We ran SevenNet-l3i5 calculations in SevenNet on 10 crystals of space group I4/mmm, and the table shows the resulting mean nearest-neighbour distance and density. Note on the columns: the mean atomic mass follows from the formula alone and does not depend on the calculations.

```
crystal        mean nearest-neighbour distance (Å)  mean atomic mass (u)  density (g/cm³)
Pd2Pt                                       2.7912                 136.0             14.6
Ta3NbC4                                     2.2380                  85.5             12.6
HfCo2Ge2                                    2.4416                  88.3             10.0
CoPt2Si6                                    2.3875                  68.6              7.7
Cd2PbO4                                     2.1094                  70.9              7.6
Ba4Zr2SnPbO12                               2.2866                  62.5              6.7
Y2ScInN4                                    2.3464                  49.2              6.0
BaFe2P2                                     2.4346                  62.2              5.7
Sr2ZrO4                                     2.1889                  47.2              4.9
SrAl4                                       2.8064                  39.1              2.9
```

No clear trend links the mean nearest-neighbour distance to the mean atomic mass in the data shown here. Looking at the mean nearest-neighbour distance, the values span from 2.1094 Å for Cd2PbO4 to 2.8064 Å for SrAl4.